**Crystals of space group Amm2 that contain molybdenum, calculated density of states near the Fermi level and density**

Using VASP with PBEsol, we computed the density of states near the Fermi level and density of 19 crystals of space group Amm2 that contain molybdenum. The table gives the values. The calculations did not establish that every crystal here can be made. Several are so far only on paper.

```
crystal      DOS within 0.2 eV of the Fermi level (states/eV per atom)  density (g/cm³)
V2Ru3MoSi3                                                         1.0              8.0
IrRu5WMo                                                           0.8             14.6
PtWMo2                                                             0.8             15.6
Ti2Ru3MoSi3                                                        0.8              7.7
Ti3Mo3Si4                                                          0.8              6.3
Nb2Ru3MoSi3                                                        0.7              8.7
Ag3Ru3Mo2                                                          0.7             11.4
Ta2Ru3MoSi3                                                        0.7             11.0
NbMoSi4                                                            0.6              5.9
Hf2Ru3MoSi3                                                        0.6             10.5
W3Mo3B2P2                                                          0.5             12.1
WMo                                                                0.5             14.9
TaNbW2Mo2                                                          0.5             14.3
TaWMoN3                                                            0.4             13.6
TaW2MoN4                                                           0.4             14.3
Ti3Al4Mo3                                                          0.4              5.8
Ti3Ga4Mo3                                                          0.4              7.8
TiWMoSi3                                                           0.2              8.1
Mo2Si3Ge                                                           0.1              7.1
```

Across the table, the density of states near the Fermi level gave no clear indication of the density. For the 8 crystals that contain tungsten, the mean density came to 13.4 g/cm³, compared with 8.2 g/cm³ for the others. In the series V2Ru3MoSi3 8.0 g/cm³, Nb2Ru3MoSi3 8.7 g/cm³, Ta2Ru3MoSi3 11.0 g/cm³, where one element moved down its group, the density increased at every step. At the top of the range for density was PtWMo2 with 15.6 g/cm³. At the bottom was Ti3Al4Mo3 with 5.8 g/cm³.